Lithium-doped crystals compared by maximum atomic spin moment, distance to the site's neighbours and maximum gap near the Fermi level

This table holds 11 lithium-doped crystals. Each row gives the maximum atomic spin moment, distance to the site's neighbours and maximum gap near the Fermi level, calculated with r2SCAN+rVV10 in the unnamed code.

| crystal | crystal structure | defect | max. spin moment of an atom (μB) | mean distance to neighbours (Å) | max. gap near the Fermi level (eV) |
|---|---|---|---|---|---|
| La2MgMnO6 | R-3 | Li-doped, cell of 40 atoms | 2.52 | 2.02 | 2.68 |
| CuSiO3 | Pmma | Li-doped, cell of 40 atoms | 0.70 | 1.91 | 1.74 |
| SnS2 | P6_3mc | Li-doped, cell of 24 atoms | 0.39 | 2.55 | 0.76 |
| SiC | P3m1 | Li-doped, cell of 70 atoms | 0.38 | 2.08 | 1.14 |
| GeO2 | rutile | Li-doped, cell of 24 atoms | 0.37 | 1.96 | 2.41 |
| Bi2SeO2 | I4/mmm | Li-doped, cell of 25 atoms | 0.35 | 2.06 | 1.22 |
| AlN | zinc blende | Li-doped, cell of 54 atoms | 0.32 | 2.05 | 3.12 |
| GaN | zinc blende | Li-doped, cell of 32 atoms | 0.29 | 2.05 | 2.01 |
| InGaZnO4 | R3m | Li-doped, cell of 49 atoms | 0.25 | 2.04 | 1.89 |
| S | P3_221 | Li-doped, cell of 27 atoms | 0.19 | 2.51 | 1.02 |
| ZnAlGaO4 | Imma | Li-doped, cell of 28 atoms | 0.12 | 1.96 | 4.23 |

At the top of the distance to the site's neighbours scale stands Li-doped SnS2, with 2.55 Å. At the bottom stands Li-doped CuSiO3, with 1.91 Å. The maximum gap near the Fermi level and the distance to the site's neighbours tend to move in opposite directions. A larger maximum gap near the Fermi level usually goes with a smaller distance to the site's neighbours. An exception is Li-doped AlN against Li-doped CuSiO3: Li-doped AlN has the larger maximum gap near the Fermi level of the two (3.12 eV against 1.74 eV), yet its distance to the site's neighbours of 2.05 Å is larger than that of Li-doped CuSiO3 (1.91 Å). The 6 crystals that contain oxygen have a mean distance to the site's neighbours of 1.99 Å. The others have a mean of 2.25 Å.